All values in the table were calculated with PBE in FLEUR and give the effective electron mass, effective hole mass and band gap of 10 crystals that contain sodium. The structures had been relaxed with PBEsol before these calculations.

| crystal | electron mass (mₑ) | hole mass (mₑ) | band gap (eV) |
|---|---|---|---|
| KNaHCl (I-4m2) | 0.824 | 4.84 | 3.8 |
| KNa2Cl3 (Immm) | 0.421 | 1.49 | 5.0 |
| Cs2NaI3 (P-3m1) | 0.325 | 1.19 | 3.7 |
| Na3LiH4 (Pm-3m) | 0.642 | 1.02 | 3.6 |
| CsKNaAlH6 (F-43m) | 0.393 | 0.96 | 2.3 |
| Na2Te (antifluorite) | 0.216 | 0.64 | 2.1 |
| NaLiIn2Te4 (I422) | 0.207 | 0.45 | 0.5 |
| Na3P (P6_3/mmc) | 0.083 | 0.25 | 0.5 |
| NaBiTeSe (P3m1) | 0.308 | 0.15 | 0.8 |
| NaSbTeSe (P3m1) | 0.115 | 0.09 | 0.4 |

A larger effective electron mass mostly goes with a larger band gap. Compared with KNa2Cl3, KNaHCl has the larger effective electron mass (0.824 mₑ against 0.421 mₑ), yet its band gap is smaller, at 3.8 eV against 5.0 eV.